### Computed volume per atom and density of crystals that contain antimony

The table lists the volume per atom and density of 8 crystals that contain antimony, calculated at the RPBE level with SIESTA 5.4.2. The mean atomic mass is fixed by the chemical formula and therefore does not depend on the calculations.

| crystal | structure | volume per atom (Å³) | density (g/cm³) | mean atomic mass (u) |
|---|---|---|---|---|
| Ba3In2Sb4 | C2/m | 39.208 | 5.3 | 125 |
| GaIn2Sb3 | P3m1 | 36.034 | 5.1 | 111 |
| Y2NiPtSb2 | P-4m2 | 23.268 | 8.0 | 113 |
| AlSb | wurtzite | 30.921 | 4.0 | 74 |
| AlSb | zinc blende | 30.938 | 4.0 | 74 |
| Os2BSb | P2_1 | 16.897 | 12.6 | 128 |
| Pd6BiSb3Se4 | Cm | 22.511 | 8.1 | 109 |
| Ba3Cd2Sb4 | C2/m | 36.864 | 5.6 | 125 |

A higher mean atomic mass is, for the most part, accompanied by a higher density. A counterexample is given by Ba3In2Sb4 and Pd6BiSb3Se4. With a mean atomic mass of 125 u, Ba3In2Sb4 exceeds Pd6BiSb3Se4 (109 u) in this respect, but its density, 5.3 g/cm³, is lower than the 8.1 g/cm³ found for Pd6BiSb3Se4. The atoms of Ba3In2Sb4 are heavier on average than those of Pd6BiSb3Se4, yet Ba3In2Sb4 is less dense. The explanation lies in the space they occupy, since the volume per atom of 39.208 Å³ for Ba3In2Sb4 exceeds the 22.511 Å³ of Pd6BiSb3Se4.